Table 1 lists the minimum direct gap, ionisation energy and electron affinity of 6 films with (001) faces. I calculated all values with PBEsol in GPAW.

| crystal | crystal structure | film | minimum direct gap (eV) | ionisation energy (eV) | electron affinity (eV) |
|---|---|---|---|---|---|
| Si3Ge(001) | P2/m | 20.1 Å, H-capped | 0.4 | 4.305 | 3.87 |
| Si(001) | Cmcm | 19.0 Å, H-capped | 0.6 | 4.267 | 3.73 |
| PtI2(001) | P2_1/c | 13.4 Å | 0.7 | 5.795 | 5.20 |
| ZnSb2O6(001) | P4_2/mnm | 14.0 Å | 0.8 | 7.149 | 6.43 |
| Ge(001) | diamond | 9.9 Å, H-capped | 1.1 | 4.710 | 3.62 |
| NaH(001) | rock salt | 7.2 Å | 4.3 | 4.105 | 0.94 |

The electron affinity and the ionisation energy broadly go together in this table. A larger electron affinity usually comes with a higher ionisation energy. An exception is Si3Ge(001): its electron affinity of 3.87 eV is larger than that of Ge(001) (3.62 eV), but its ionisation energy is lower, 4.305 eV compared with 4.710 eV. I find the highest ionisation energy for ZnSb2O6(001) (7.149 eV) and the lowest ionisation energy for NaH(001) (4.105 eV).